We ran PBEsol calculations in the unnamed plane-wave code for 9 crystals that contain nitrogen, and the table gives their estimated Vickers hardness and minimum optical phonon frequency.

| crystal | structure | estimated Vickers hardness (GPa) | min. optical phonon at Γ (cm⁻¹) |
|---|---|---|---|
| In6AsN5 | P31m | 7 | 70 |
| Ga2In3N5 | Imm2 | 10 | 81 |
| B2PN | Pmn2_1 | 31 | 202 |
| AlIn3N4 | P-43m | 10 | 119 |
| In5AsP3N | R3m | 4 | 33 |
| Al5AsP3N | Imm2 | 7 | 79 |
| Al5AsP3N | R3m | 6 | 60 |
| B6AsN5 | Cm | 40 | 182 |
| GaIn2N3 | Imm2 | 10 | 105 |

In most pairs, the crystal with the higher estimated Vickers hardness also has the higher minimum optical phonon frequency. An exception appears with B6AsN5 (estimated Vickers hardness 40 GPa, minimum optical phonon frequency 182 cm⁻¹) and B2PN (estimated Vickers hardness 31 GPa, minimum optical phonon frequency 202 cm⁻¹): the crystal with the higher estimated Vickers hardness, B6AsN5, has the lower minimum optical phonon frequency.

No crystal here exceeds the estimated Vickers hardness of B6AsN5, which is 40 GPa, and none falls below that of In5AsP3N, which is 4 GPa. The 5 crystals that contain indium have a mean estimated Vickers hardness of 8 GPa. The others average 21 GPa.